We calculated the surface energy and work function of 13 films with (111) faces with PBEsol. The runs were done in Quantum ESPRESSO. The table below collects the results.

| crystal | crystal structure | film | surface energy (J/m²) | work function (eV) |
|---|---|---|---|---|
| W(111) | bcc | 3.6 Å | 3.89 | 4.34 |
| Mo(111) | bcc | 7.2 Å | 3.45 | 4.19 |
| Ta(111) | bcc | 8.5 Å | 2.98 | 3.87 |
| TaRu3(111) | Cu3Au type | 6.7 Å | 2.72 | 4.86 |
| Co(111) | fcc | 18.0 Å | 2.46 | 5.17 |
| Ni(111) | fcc | 14.0 Å | 2.34 | 5.21 |
| Pt(111) | fcc | 18.1 Å | 1.83 | 5.84 |
| Au(111) | bcc | 9.4 Å | 1.27 | 5.08 |
| Sc3Sn(111) | Cu3Au type | 7.7 Å | 1.21 | 3.73 |
| Al(111) | fcc | 11.7 Å | 0.97 | 4.16 |
| Al3Ag(111) | Cu3Au type | 9.3 Å | 0.73 | 4.13 |
| NiAs2(111) | fluorite | 6.7 Å | 0.70 | 4.62 |
| In(111) | bcc | 9.7 Å | 0.42 | 4.02 |

Pt(111) has the largest work function in the table, at 5.84 eV. Sc3Sn(111) has the smallest, at 3.73 eV. The table gives no clear link between the surface energy and the work function.